Below are 13 crystals of space group P3m1 with their lattice parameters a. The values come from calculations with PBE+D3(BJ), run in GPAW. Note on the mean atomic mass: it is taken from the formula. It was not calculated.

| crystal | mean atomic mass (u) | a (Å) |
|---|---|---|
| MgHg2Te3 | 134.71 | 4.607 |
| GaInSb2 | 107.02 | 4.454 |
| InAuSe2 | 117.43 | 4.328 |
| AgHgIBr | 128.82 | 4.153 |
| Hf2Te2SeS | 120.54 | 3.763 |
| GeSnSe3S | 76.72 | 3.675 |
| HfWSe2S2 | 97.40 | 3.386 |
| Ta2NbMoSe8 | 98.54 | 3.385 |
| TaReSeS3 | 90.39 | 3.275 |
| AlBP2 | 24.93 | 3.268 |
| V2Pt2TeS7 | 70.34 | 3.266 |
| TiMo3Se3S5 | 61.08 | 3.232 |
| NbMnW2S8 | 64.33 | 3.175 |

Crystals with a higher mean atomic mass mostly have a larger lattice parameter a. One exception is AgHgIBr. It has a higher mean atomic mass than GaInSb2 (128.82 u against 107.02 u), but a smaller lattice parameter a (4.153 Å against 4.454 Å). The 7 crystals that contain sulfur have a mean lattice parameter a of 3.396 Å. The others have a mean of 4.032 Å. The largest value of the lattice parameter a is 4.607 Å, for MgHg2Te3. The smallest is 3.175 Å, for NbMnW2S8.